Below are the volume per atom, formation energy and band gap of 10 crystals of space group P6_3mc. These were computed, not measured. We used LDA as run in GPAW 26.7.0. The mean atomic mass in the table followed directly from each formula.

| crystal | volume per atom (Å³) | mean atomic mass (u) | formation energy (eV/atom) | band gap (eV) |
|---|---|---|---|---|
| ZnHgSe2 | 24.59 | 105.98 | -0.410 | 0.00 |
| KSnBi | 35.69 | 122.26 | -0.295 | 0.00 |
| Ge3C | 16.65 | 57.48 | 0.573 | 0.00 |
| MoPBr | 17.82 | 68.94 | -0.438 | 0.00 |
| NbAlC2 | 12.53 | 35.98 | 0.074 | 0.23 |
| KSnSb | 33.92 | 93.19 | -0.357 | 0.24 |
| KSnAs | 29.43 | 77.58 | -0.421 | 0.40 |
| Ga3As2P | 21.53 | 65.00 | -0.322 | 0.75 |
| WSeS | 18.22 | 98.29 | -0.824 | 0.77 |
| HfSiC2 | 12.70 | 57.65 | -0.005 | 0.92 |

The largest volume per atom belonged to KSnBi. It came to 35.69 Å³. The smallest belonged to NbAlC2, at 12.53 Å³. Volume per atom and mean atomic mass tended to rise together. A larger volume per atom usually came with a higher mean atomic mass. The tendency failed for KSnSb and ZnHgSe2. KSnSb had a larger volume per atom (33.92 Å³ against 24.59 Å³). But its mean atomic mass of 93.19 u was lower than the 105.98 u of ZnHgSe2. KSnAs and WSeS also broke the trend. The volume per atom of KSnAs was 29.43 Å³, and that of WSeS was 18.22 Å³. So KSnAs had the larger volume per atom. Even so, its mean atomic mass of 77.58 u was lower than the 98.29 u of WSeS. The series KSnAs 29.43 Å³, KSnSb 33.92 Å³, KSnBi 35.69 Å³ replaced one element by the next in its group. Each step raised the volume per atom. Among the crystals that contain tin, 3 in all, the volume per atom averaged 33.01 Å³. The remaining crystals averaged 17.72 Å³. The band gaps here came from LDA. Such gaps are usually smaller than measured ones. Measured volumes are usually slightly larger than those from LDA. Densities from LDA are accordingly slightly high.